### Ionisation energy and minimum direct gap calculated for films with (100) faces

The ionisation energy and minimum direct gap of 9 films with (100) faces are listed in the table below. All values were calculated at the PBEsol level with VASP.

```
crystal         crystal structure                     film  ionisation energy (eV)  minimum direct gap (eV)
Ca2PtO4(100)                 Pbam                   14.3 Å                     4.2                     0.62
Pb4TeSe2S(100)             I4/mmm                   15.4 Å                     4.3                     0.30
GaCuO2(100)                Pna2_1                    5.3 Å                     4.8                     0.46
GaInSeS(100)               Pmn2_1                    3.9 Å                     5.6                     1.28
SiGeSn(100)                  Ima2          6.2 Å, H-capped                     4.6                     1.15
BaAl2Te4(100)                I422                    4.2 Å                     5.3                     2.14
Al2O3(100)                      –  12 Å, Al at the surface                     7.0                     4.51
BiVO4(100)                 P4/nbm                   11.2 Å                     7.1                     1.70
BaTe3(100)                P-42_1m                   15.8 Å                     5.0                     0.96
```

- Crystals with a higher ionisation energy tend to have a larger minimum direct gap as well.
- This tendency does not hold for Pb4TeSe2S(100) and Ca2PtO4(100). Although Pb4TeSe2S(100) has the higher ionisation energy of the two (4.3 eV against 4.2 eV), its minimum direct gap, 0.30 eV, is smaller than that of Ca2PtO4(100), 0.62 eV.
- Of all entries, BiVO4(100) shows the highest ionisation energy (7.1 eV) and Ca2PtO4(100) the lowest (4.2 eV).